For 10 arsenic-doped crystals we have calculated the density of states near the Fermi level and distance to the site's neighbours with PBE, and the runs were done in the unnamed code. The results are tabulated below.

```
crystal     crystal structure                                                             defect  DOS within 0.4 eV of the Fermi level (states/eV per atom)  mean distance to neighbours (Å)
W2MoSi4Ge2               Imm2                                         As-doped, cell of 27 atoms                                                      0.212                             2.70
TaW3Si8                I4/mmm                                         As-doped, cell of 24 atoms                                                      0.221                             2.69
Y2AlSi2                  Immm                                         As-doped, cell of 35 atoms                                                      0.402                             2.67
ZrTi3Si4               Cmc2_1                                         As-doped, cell of 32 atoms                                                      0.418                             2.64
CaIrSi3                  I4mm                                         As-doped, cell of 25 atoms                                                      0.346                             2.64
ZrCuSi2                P4/nmm  As-doped, −1% biaxial strain in the (001) plane, cell of 32 atoms                                                      0.302                             2.49
NiPdSi2                P2_1/m                                         As-doped, cell of 32 atoms                                                      0.339                             2.48
Pd8PI                     P-4                                         As-doped, cell of 40 atoms                                                      0.530                             2.46
ScZnSi                  P-6m2                                         As-doped, cell of 36 atoms                                                      0.483                             2.39
Si5Ge3SnC3                 Cm                                         As-doped, cell of 24 atoms                                                      0.165                             2.38
```

The distance to the site's neighbours is largest for As-doped W2MoSi4Ge2 (2.70 Å) and smallest for As-doped Si5Ge3SnC3 (2.38 Å). In this table there is no clear relation between distance to the site's neighbours and density of states near the Fermi level. Although the distance to the site's neighbours of As-doped ScZnSi (2.39 Å) is close to that of As-doped Si5Ge3SnC3 (2.38 Å), the density of states near the Fermi level is quite different, 0.483 states/eV per atom for As-doped ScZnSi and 0.165 states/eV per atom for As-doped Si5Ge3SnC3.